We look at 8 crystals of space group I4/mmm that contain oxygen. Their band gap, Poisson's ratio and Young's modulus were calculated with PBEsol. The code was the unnamed code.

```
crystal	band gap (eV)	Poisson's ratio	Young's modulus (GPa)
Sr3Al2O6	2.1	0.263	186
Na2La2Si3O10	2.8	0.258	226
Ba2Ti2S5O	0.0	0.269	124
Pb4Bi2O	0.0	0.380	37
Ca4Sb2O	0.8	0.230	87
Ca4P2O	1.1	0.214	114
K2La2Si3O10	2.7	0.258	178
CsRbK2Nb4O12	1.5	0.238	294
```

There is a tendency here. A larger band gap mostly means a higher Young's modulus. K2La2Si3O10 and CsRbK2Nb4O12 are one exception. The band gap of K2La2Si3O10 is larger (2.7 eV against 1.5 eV). But its Young's modulus is lower (178 GPa against 294 GPa).